# Table of ionisation energy, electron affinity and minimum direct gap for films that contain iodine

Below are 7 films that contain iodine. We calculated their ionisation energy, electron affinity and minimum direct gap with PBE0@PBE, using GPAW. Before these calculations, the structures were relaxed with a different method, PBEsol.

```
crystal,crystal structure,film,ionisation energy (eV),electron affinity (eV),minimum direct gap (eV)
Zn2PI(11-20),P3m1,4.0 Å,6.815,2.377,4.746
AgI(110),rock salt,12.7 Å,6.314,3.726,2.596
CsI(110),CsCl type,9.6 Å,5.981,0.931,5.051
InI(010),Cmcm,12.5 Å,5.117,2.687,2.606
CsI3(010),Pnma,6.8 Å,6.805,3.282,3.558
AgAuI2(11-20),R3m,4.6 Å,5.939,2.683,3.257
Cs3I2Br(100),Cmmm,12.6 Å,5.883,0.837,5.045
```

As a rule, a larger electron affinity comes with a smaller minimum direct gap. There may be exceptions. The trend is not strict. For CsI(110) the electron affinity is 0.931 eV, for Cs3I2Br(100) it is 0.837 eV. So CsI(110) has the larger electron affinity. But the minimum direct gap of CsI(110) (5.051 eV) is larger than that of Cs3I2Br(100) (5.045 eV). AgI(110) has the smallest minimum direct gap of all entries. CsI(110) has the largest minimum direct gap. 3 crystals in the table contain caesium. Their mean minimum direct gap is 4.551 eV. For the others, the mean is 3.301 eV.